**Table of mean nearest-neighbour distance and surface energy for films with (11-20) faces**

This table collects calculated mean nearest-neighbour distance and surface energy for 9 films with (11-20) faces, obtained with MACE-MPA-0 in MACE.

| crystal | crystal structure | film | mean nearest-neighbour distance (Å) | surface energy (J/m²) |
|---|---|---|---|---|
| Be4CdSe2S3(11-20) | R3m | 5.4 Å | 2.129 | 0.35 |
| Al2SbP(11-20) | R3m | 12.4 Å | 2.429 | 0.49 |
| MgZnO2(11-20) | P3m1 | 4.9 Å | 1.932 | 1.17 |
| CaCN2(11-20) | R-3m | 9.3 Å | 1.527 | 0.74 |
| WO3(11-20) | P6/mmm | 12.4 Å | 1.918 | 1.33 |
| Hf2Ti2C3N(11-20) | R-3m | 7.9 Å | 2.126 | 2.94 |
| InGaZnO4(11-20) | R3m | 6.7 Å | 1.967 | 0.98 |
| SrHfCO(11-20) | R3m | 5.2 Å | 2.264 | 1.31 |
| NbN(11-20) | WC type | 8.9 Å | 2.154 | 2.39 |

The table shows no clear relation between the mean nearest-neighbour distance and the surface energy. Averaged over the 3 crystals that contain nitrogen, the surface energy is 2.02 J/m². The remaining crystals average 0.94 J/m². A similar mean nearest-neighbour distance does not imply a similar surface energy: Be4CdSe2S3(11-20) and NbN(11-20) have mean nearest-neighbour distances of 2.129 Å and 2.154 Å but surface energies of 0.35 J/m² and 2.39 J/m².